### Crystals of space group Fm-3m and their bulk modulus, volume per atom and Debye temperature

This table gives bulk modulus, volume per atom and Debye temperature for 11 crystals of space group Fm-3m. The values are not measured. They were calculated with PBE, using SIESTA.

| crystal | bulk modulus (GPa) | volume per atom (Å³) | elastic Debye temperature (K) |
|---|---|---|---|
| BaCa3 | 17 | 44.6 | 178.76 |
| Cs2MoCl6 | 12 | 31.9 | 131.32 |
| ZrNbCl6 | 56 | 29.8 | 327.21 |
| ZrVCl6 | 45 | 29.5 | 322.59 |
| ZrTaCl6 | 58 | 29.5 | 298.53 |
| Li3In | 24 | 18.5 | 285.85 |
| NaAsF6 | 24 | 17.2 | 223.25 |
| Cs2NaGaF6 | 37 | 17.2 | 263.98 |
| NaPF6 | 31 | 15.3 | 331.12 |
| Ba2TaAlO6 | 161 | 13.0 | 517.68 |
| Na2LiAlF6 | 57 | 11.1 | 519.33 |

BaCa3 has the largest volume per atom, 44.6 Å³. Na2LiAlF6 has the smallest, 11.1 Å³. The table shows a tendency for the Debye temperature to decrease as the volume per atom increases. Some crystals do not fit this tendency. The tendency does not hold for ZrNbCl6 and NaAsF6. For ZrNbCl6, the volume per atom is 29.8 Å³ and the Debye temperature is 327.21 K. For NaAsF6, they are 17.2 Å³ and 223.25 K. So ZrNbCl6 has the larger volume per atom but the higher Debye temperature. Calculations of this kind do not show whether all of these crystals can be made. Some of them exist only on paper.